The table gives volume per atom, density of states near the Fermi level and band gap of 8 crystals of space group P-4m2. These are calculated values, obtained with r2SCAN in the unnamed code. Note on the mass column: it is taken from the formula and was not calculated.

| crystal | mean atomic mass (u) | volume per atom (Å³) | DOS within 0.2 eV of the Fermi level (states/eV per atom) | band gap (eV) |
|---|---|---|---|---|
| ZnSnO2 | 54 | 15.0 | 0.06 | 0.00 |
| Ti2CuAuSi4 | 59 | 14.4 | 0.44 | 0.00 |
| Sc2Ni3Ru3C2 | 59 | 12.4 | 0.61 | 0.00 |
| Sc2Cu3Ru3C2 | 61 | 12.9 | 0.31 | 0.00 |
| VAl2Mo5 | 73 | 14.9 | 0.32 | 0.00 |
| Zr2AlSb3 | 96 | 22.7 | 0.34 | 0.00 |
| NbIr2Mo5 | 120 | 15.6 | 1.06 | 0.00 |
| Y2AgAuSb4 | 121 | 24.4 | 0.23 | 0.00 |

Sorting by mean atomic mass roughly sorts by volume per atom too. A higher mean atomic mass mostly means a larger volume per atom. The trend fails for Sc2Cu3Ru3C2 and ZnSnO2. Of the two, Sc2Cu3Ru3C2 has the higher mean atomic mass, at 61 u against 54 u. Yet its volume per atom of 12.9 Å³ is smaller than the 15.0 Å³ of ZnSnO2. Compare NbIr2Mo5 and Y2AgAuSb4. Mean atomic mass: 120 u and 121 u, almost equal. Volume per atom: 15.6 Å³ and 24.4 Å³, clearly apart.